For each of 12 crystals of three elements the table gives Debye temperature, minimum optical phonon frequency and formation energy from SevenNet-0 calculations run in SevenNet 0.13.0.

| crystal | structure | elastic Debye temperature (K) | min. optical phonon at Γ (cm⁻¹) | formation energy (eV/atom) |
|---|---|---|---|---|
| Be4Te3O | P-43m | 263.0 | 89.4 | -0.70 |
| TiSn3Se8 | R-3m | 161.0 | 30.3 | -0.57 |
| ZrNbSi4 | P2/c | 416.7 | 83.1 | -0.55 |
| MnFe2Co | P3m1 | 472.3 | 92.5 | -0.05 |
| Zn5PbTe6 | P3m1 | 144.0 | 13.6 | -0.46 |
| NbWSi2 | Pmc2_1 | 319.3 | 76.4 | -0.43 |
| La2CuS4 | I4/mmm | 272.6 | -78.8 | -1.57 |
| ZrZnO3 | R-3 | 333.1 | 110.0 | -2.50 |
| TiMoC | I-4m2 | 539.3 | 131.9 | -0.64 |
| Fe4Ni5Pt | P2/m | 328.6 | 60.5 | -0.02 |
| Al2CoRh | Heusler | 358.3 | 132.8 | -0.86 |
| Al4Ni3Ag | P4/mmm | 336.8 | 41.2 | -0.50 |

TiMoC has the highest Debye temperature in the table (539.3 K), and Zn5PbTe6 has the lowest Debye temperature (144.0 K). A higher minimum optical phonon frequency generally goes with a higher Debye temperature here, though not in every case.

Not every pair fits. Although the minimum optical phonon frequency of Be4Te3O is higher than that of Al4Ni3Ag (89.4 cm⁻¹, 41.2 cm⁻¹), its Debye temperature, 263.0 K, is lower than the 336.8 K of Al4Ni3Ag. For TiMoC, the minimum optical phonon frequency is 131.9 cm⁻¹ and the Debye temperature is 539.3 K. For Al2CoRh, they are 132.8 cm⁻¹ and 358.3 K. The minimum optical phonon frequencies nearly agree, while the Debye temperatures do not. The phonon table gives imaginary frequencies with a minus sign. Their presence means that the structure is not stable in this form.